For 10 crystals that contain oxygen, the table lists band gap, mean nearest-neighbour distance and density as calculated at the PW91 level in SIESTA 5.4.2. Note on the table: the mean atomic mass is taken from the formula and is not a calculated quantity.

| crystal | mean atomic mass (u) | band gap (eV) | mean nearest-neighbour distance (Å) | density (g/cm³) |
|---|---|---|---|---|
| SiO2 (Fd-3m) | 20.03 | 5.8 | 1.625 | 1.886 |
| Mg3ZnO4 (Amm2) | 25.29 | 2.4 | 1.976 | 3.260 |
| LiGaO2 (R3m) | 27.17 | 0.7 | 1.866 | 3.954 |
| NaNbO3 (Amm2) | 32.78 | 1.9 | 2.042 | 4.271 |
| BaSb2O6 (P-31m) | 52.98 | 2.5 | 2.134 | 5.261 |
| TiO (WC type) | 31.93 | 0.0 | 2.160 | 5.414 |
| CrInAsO6 (P312) | 37.53 | 0.0 | 1.964 | 5.791 |
| V3WO8 (Pmmm) | 38.72 | 0.0 | 1.943 | 6.165 |
| WO2F (P4/mmm) | 58.71 | 0.0 | 1.941 | 6.570 |
| Co3Pd2PtO6 (C2/m) | 56.73 | 0.0 | 1.937 | 8.935 |

As a rule, a larger band gap goes with a lower density here, with some exceptions. BaSb2O6 goes against this. Its band gap is larger than that of LiGaO2 (2.5 eV against 0.7 eV), yet its density is higher (5.261 g/cm³ against 3.954 g/cm³).

With PW91, calculated band gaps usually come out smaller than the measured values.